Listed below are 16 films with (001) faces together with their ionisation energy and band gap, as calculated with HSE06 using VASP. The crystal structures used in these calculations had previously been relaxed with r2SCAN.

```
crystal,crystal structure,film,ionisation energy (eV),band gap (eV)
MgH2(001),rutile,4.5 Å,5.7,4.1
NaI(001),rock salt,12.8 Å,6.7,4.8
NaSb(001),P2_1/c,16.4 Å,3.8,1.3
PbO2(001),rutile,5.1 Å,7.5,1.5
PtSbAs(001),P2_13,12.4 Å,5.1,0.3
NaIO4(001),I4_1/a,5.9 Å,9.6,4.4
SiSn(001),Pmma,"12.2 Å, H-capped",4.8,1.0
RuS2(001),Pa-3,8.4 Å,5.7,1.9
PbS(001),rock salt,14.9 Å,4.6,1.4
TiGeO4(001),P2_1/c,7.4 Å,7.8,3.5
Rb2CuBr2Cl2(001),Cmce,3.6 Å,6.8,2.7
CaC2(001),I4/mmm,6.3 Å,6.8,3.6
Li2TiF6(001),P4_2/mnm,18.1 Å,10.0,6.7
RhPSe(001),P2_13,11.6 Å,5.5,0.7
KTcO4(001),I4_1/a,6.3 Å,8.7,4.9
CdO(001),rock salt,11.8 Å,5.7,1.0
```

A crystal with a larger band gap usually also has a higher ionisation energy, with some exceptions. MgH2(001) and PbO2(001) run against this tendency. MgH2(001) has the larger band gap of the two (4.1 eV and 1.5 eV), while its ionisation energy is lower (5.7 eV and 7.5 eV). Among these crystals, Li2TiF6(001) has the highest ionisation energy, at 10.0 eV, and NaSb(001) the lowest, at 3.8 eV. Of the crystals in the table, 5 contain oxygen. Their mean ionisation energy is 7.9 eV, against 6.0 eV for the others.